### The minimum direct gap, effective electron mass and volume per atom of crystals of space group Imm2

Here we have 8 crystals of space group Imm2. For each one the table gives the minimum direct gap, effective electron mass and volume per atom. These are calculated values, from r2SCAN runs in VASP.

| crystal | minimum direct gap (eV) | electron mass (mₑ) | volume per atom (Å³) |
|---|---|---|---|
| Hf3Si3N8 | 2.54 | 0.53 | 11.112 |
| Ga5SbAs2P2 | 0.84 | 0.08 | 22.848 |
| B5SbAs2P2 | 0.57 | 0.33 | 13.664 |
| Al5SbAs2P2 | 1.35 | 0.36 | 23.070 |
| Zn5Te2Se2S | 1.55 | 0.13 | 24.281 |
| Zn2CdHg2S5 | 0.99 | 0.12 | 23.105 |
| Zn3Sn2O5 | 2.31 | 0.47 | 15.499 |
| Cd2HgSeS2 | 0.66 | 0.08 | 26.793 |

Now compare minimum direct gap and effective electron mass. Crystals with a larger minimum direct gap mostly have a larger effective electron mass as well. This is a tendency, not a strict rule. Here is a case that breaks the rule. Ga5SbAs2P2 has a minimum direct gap of 0.84 eV, B5SbAs2P2 one of 0.57 eV. So the minimum direct gap is larger for Ga5SbAs2P2. Its effective electron mass is 0.08 mₑ, though, and that is smaller than 0.33 mₑ for B5SbAs2P2.